### Films with (11-20) faces that contain phosphorus: minimum direct gap, mean nearest-neighbour distance and electron affinity

Each row gives minimum direct gap, mean nearest-neighbour distance and electron affinity for one of 10 films with (11-20) faces that contain phosphorus. The numbers were calculated with r2SCAN, using the unnamed code.

| crystal | crystal structure | film | minimum direct gap (eV) | mean nearest-neighbour distance (Å) | electron affinity (eV) |
|---|---|---|---|---|---|
| Al4PN3(11-20) | P3m1 | 6.5 Å | 1.89 | 1.880 | 3.131 |
| AlGa2AsP2(11-20) | P3m1 | 7.9 Å | 1.79 | 2.348 | 4.103 |
| Ga5As3P2(11-20) | R3m | 7.9 Å | 1.88 | 2.381 | 3.991 |
| AlP(11-20) | wurtzite | 17.4 Å | 2.20 | 2.346 | 3.709 |
| In3AsP2(11-20) | P3m1 | 10.5 Å | 1.28 | 2.553 | 4.006 |
| AlGa3InP5(11-20) | R3m | 3.9 Å | 2.39 | 2.306 | 3.638 |
| AlInP2(11-20) | R3m | 4.0 Å | 2.52 | 2.365 | 3.576 |
| In4AsP3(11-20) | P3m1 | 6.3 Å | 1.52 | 2.542 | 4.130 |
| Al2PN(11-20) | P3m1 | 5.2 Å | 2.04 | 1.958 | 3.705 |
| InBPN(11-20) | P3m1 | 10.1 Å | 0.57 | 1.769 | 4.144 |

In this table, the minimum direct gap tends to drop as the electron affinity rises. An example against the trend: AlP(11-20) has an electron affinity of 3.709 eV, Al4PN3(11-20) one of 3.131 eV. The minimum direct gap of AlP(11-20) is 2.20 eV, which is larger than 1.89 eV for Al4PN3(11-20). The minimum direct gap ranges from 0.57 eV for InBPN(11-20) to 2.52 eV for AlInP2(11-20). Averaged over the 6 crystals that contain aluminium, the minimum direct gap is 2.14 eV. For the rest it is 1.31 eV.